**Results for films that contain hydrogen: band gap, surface energy and ionisation energy**

For 9 films that contain hydrogen, the band gap, surface energy and ionisation energy were calculated in GPAW with PBEsol, and the table collects the results.

```
crystal        crystal structure    film  band gap (eV)  surface energy (J/m²)  ionisation energy (eV)
CsHF2(100)                I4/mcm   6.1 Å            6.4                  0.159                   7.615
Mg3H2Cl4(100)             I4/mmm  10.9 Å            4.1                  0.192                   7.376
CsHClF(010)                 Ima2   6.9 Å            5.1                  0.117                   6.768
AlH3(11-20)                 R-3c  11.0 Å            1.9                  0.710                   6.480
H4BrN(110)                 P-43m  11.2 Å            3.8                  0.191                   5.641
Cs2PtH6(110)               Fm-3m   9.4 Å            3.7                  0.173                   5.157
K2PtH4(100)               I4/mmm  11.3 Å            2.5                  0.249                   4.933
NaH(001)               rock salt  12.0 Å            3.3                  0.231                   4.139
Ca2HN(10-10)               P-3m1  15.0 Å            0.6                  0.864                   1.987
```

For ionisation energy, the extremes were CsHF2(100) at 7.615 eV and Ca2HN(10-10) at 1.987 eV. Crystals with a larger band gap mostly had a higher ionisation energy as well. Cs2PtH6(110) and AlH3(11-20) went against this. Cs2PtH6(110) had the larger band gap, 3.7 eV against 1.9 eV, but its ionisation energy, 5.157 eV, was lower than the 6.480 eV of AlH3(11-20).